Computed maximum atomic spin moment and mean nearest-neighbour distance for films with (11-20) faces that contain palladium

The maximum atomic spin moment and mean nearest-neighbour distance of 6 films with (11-20) faces that contain palladium are given below. Each value is a calculated result. The calculations used PBEsol in Quantum ESPRESSO 7.5.

\begin{tabular}{lrrrr}
\hline
crystal & crystal structure & film & max. spin moment of an atom (μB) & mean nearest-neighbour distance (Å) \\
\hline
NiAu3Pd2(11-20) & – & 8 Å, Ni at the surface & 0.894 & 2.610 \\
FePd(11-20) & R-3m & 4.0 Å & 2.975 & 2.501 \\
NiPd(11-20) & R-3m & 4.0 Å & 0.955 & 2.465 \\
CoPd(11-20) & WC type & 6.6 Å & 2.037 & 2.421 \\
Ni2Pd(11-20) & P-3m1 & 3.9 Å & 0.911 & 2.383 \\
CoPdO2(11-20) & R-3m & 4.2 Å & 1.530 & 1.858 \\
\hline
\end{tabular}

Of all crystals here, FePd(11-20) has the largest maximum atomic spin moment. Its value is 2.975 μB. The smallest maximum atomic spin moment is that of NiAu3Pd2(11-20), at 0.894 μB. No clear link between the mean nearest-neighbour distance and the maximum atomic spin moment appears in this table. Among the crystals here, 3 contain nickel. For these, the maximum atomic spin moment averages 0.920 μB. For all others it averages 2.181 μB.